### Computed values of ionisation energy, minimum direct gap and electron affinity for films that contain germanium

The table lists the ionisation energy, minimum direct gap and electron affinity of 15 films that contain germanium, calculated with PBE in CP2K 2026.2.

| crystal | crystal structure | film | ionisation energy (eV) | minimum direct gap (eV) | electron affinity (eV) |
|---|---|---|---|---|---|
| SiGe5(11-20) | P3m1 | 6.1 Å, H-capped | 4.695 | 1.5 | 3.41 |
| GeO2(001) | Pbcn | 9.7 Å | 7.571 | 2.1 | 5.47 |
| GeSnTeSe(11-20) | R3m | 8.5 Å | 4.758 | 0.9 | 3.99 |
| GeTe(11-20) | R3m | 6.3 Å | 4.854 | 0.7 | 4.25 |
| SiGeO4(001) | P2_1/c | 7.1 Å | 7.142 | 3.0 | 4.16 |
| Ag4GeCS6(010) | Cm | 11.8 Å | 5.507 | 0.9 | 4.80 |
| SiGe(10-10) | wurtzite | 6.8 Å, H-capped | 4.311 | 1.1 | 3.21 |
| Na2ZnGeO4(010) | C2/m | 4.5 Å | 4.075 | 0.8 | 3.35 |
| GeSn(11-20) | R-3m | 4.4 Å, H-capped | 5.048 | 1.6 | 3.65 |
| GeSnO4(001) | P2_1/c | 10.3 Å | 7.136 | 1.0 | 6.12 |
| SiGe3(10-10) | P6_3mc | 3.5 Å, H-capped | 4.913 | 1.6 | 3.30 |
| TiGeO4(010) | Cmmm | 6.5 Å | 7.932 | 1.7 | 6.23 |
| Ge2TeS(010) | Cm | 12.1 Å | 4.962 | 1.1 | 3.94 |
| MgGeO3(001) | C2/m | 22.9 Å | 6.335 | 1.3 | 5.04 |
| Ge2SnTeSe2(11-20) | P3m1 | 8.3 Å | 4.821 | 0.9 | 4.02 |

The electron affinity ranges from 3.21 eV for SiGe(10-10) to 6.23 eV for TiGeO4(010). Where the electron affinity is larger, the ionisation energy is mostly higher too. Although GeSnTeSe(11-20) has a larger electron affinity than SiGe3(10-10) (3.99 eV and 3.30 eV), its ionisation energy of 4.758 eV is lower than the 4.913 eV of SiGe3(10-10). Another exception concerns GeTe(11-20) and GeSn(11-20). The electron affinity of GeTe(11-20), 4.25 eV, is larger than that of GeSn(11-20), 3.65 eV, yet the ionisation energy of GeTe(11-20), 4.854 eV, is lower than that of GeSn(11-20), 5.048 eV.